## Computed formation energy, net spin moment per atom and volume per atom of selected crystals that contain nickel

For 11 crystals that contain nickel, the formation energy, net spin moment per atom and volume per atom were computed with PBE+U, using VASP 6.6.1. The results are given in the table. The mean atomic mass in the table is not a result of the calculations. It follows directly from the formula.

```
crystal              formation energy (eV/atom)  net moment per atom (μB)  mean atomic mass (u)  volume per atom (Å³)
Rb2K2Ni3O6 (C2/m)                        -1.263                     0.154                  40.1                  17.7
K3Ni2O4 (Cmcm)                           -1.314                     0.000                  33.2                  16.7
CsAlNiF6 (Imma)                          -3.258                     0.000                  37.0                  14.8
Gd3Co2Ni7 (R-3m)                         -0.296                     1.467                  83.4                  14.7
GdNi9As5 (P6_3/mmc)                      -0.398                     0.000                  70.7                  14.4
GdNi9Sn2 (P4/mbm)                        -0.232                     0.566                  76.9                  13.7
V2NiO3F6 (Cc)                            -2.534                     0.167                  26.9                  13.6
LiNi2SbO4 (P4/nmm)                       -1.488                     0.000                  38.8                  13.0
NaGdNi6O8 (R3)                           -1.385                     0.438                  41.3                  11.4
VNi3AsO8 (C2/m)                          -1.713                     0.462                  33.1                  11.0
NaLi3Ni4O8 (C2/m)                        -1.472                     0.250                  25.4                   9.0
```

Looking at the formation energy column, the largest value is -0.232 eV/atom for GdNi9Sn2 and the smallest is -3.258 eV/atom for CsAlNiF6. Crystals with a higher formation energy mostly have a higher mean atomic mass as well, though this is a tendency and not a strict rule. The trend does not hold for NaLi3Ni4O8 and CsAlNiF6. The formation energy is -1.472 eV/atom for NaLi3Ni4O8 and -3.258 eV/atom for CsAlNiF6, while the mean atomic mass is 25.4 u and 37.0 u respectively, so the mean atomic mass of NaLi3Ni4O8 is lower. The mean formation energy is -0.578 eV/atom for the 4 crystals that contain gadolinium and -1.863 eV/atom for all others.